Crystals that contain phosphorus compared by formation energy, volume per atom and effective electron mass

Calculated values of formation energy, volume per atom and effective electron mass for 14 crystals that contain phosphorus are collected in the table. The calculations used PBEsol in Quantum ESPRESSO. Only the formula is needed for the mean atomic mass, so this column is not a calculated result.

| crystal | structure | formation energy (eV/atom) | volume per atom (Å³) | mean atomic mass (u) | electron mass (mₑ) |
|---|---|---|---|---|---|
| Li5PS4Cl2 | Amm2 | −1.26 | 18.063 | 22.07 | 1.223 |
| Ga5SbAs2P2 | I-4m2 | −0.27 | 22.656 | 68.22 | 0.047 |
| Al3In2AsP4 | R3m | −0.39 | 22.819 | 50.94 | 0.348 |
| Mg6As2PBr3 | R32 | −0.78 | 25.211 | 47.20 | 0.200 |
| LiP2HO6 | R32 | −1.61 | 6.752 | 16.59 | 0.398 |
| Al2Ga2AsP3 | Pm | −0.46 | 20.868 | 45.16 | 0.352 |
| InB3P4 | I-42m | −0.10 | 14.295 | 33.89 | 0.282 |
| Ga2InP3 | Cm | −0.32 | 21.736 | 57.86 | 0.180 |
| NaLiAsPN4 | I-4 | −0.46 | 10.988 | 23.98 | 0.527 |
| NaP2HO6 | R32 | −1.37 | 7.338 | 18.19 | 0.300 |
| AlGaAsP | P3m1 | −0.42 | 21.498 | 50.65 | 0.315 |
| Al2Ga4AsP5 | Pmm2 | −0.44 | 20.600 | 46.89 | 0.357 |
| Al4P3N | P-43m | −0.64 | 17.351 | 26.86 | 0.216 |
| In5BP6 | Cm | −0.12 | 22.466 | 64.23 | 0.078 |

At the top of the range, Li5PS4Cl2 reaches an effective electron mass of 1.223 mₑ. At the bottom stands Ga5SbAs2P2 with 0.047 mₑ. A tendency is clear: where the mean atomic mass is higher, the effective electron mass is mostly smaller. Al3In2AsP4 runs against this: its mean atomic mass is higher than that of Al4P3N (50.94 u against 26.86 u), yet its effective electron mass, 0.348 mₑ, is larger than the 0.216 mₑ of Al4P3N. In Al2Ga4AsP5 versus NaP2HO6 the tendency breaks down too. Although Al2Ga4AsP5 has the higher mean atomic mass, at 46.89 u against 18.19 u, the effective electron mass of Al2Ga4AsP5 (0.357 mₑ) is larger than that of NaP2HO6 (0.300 mₑ).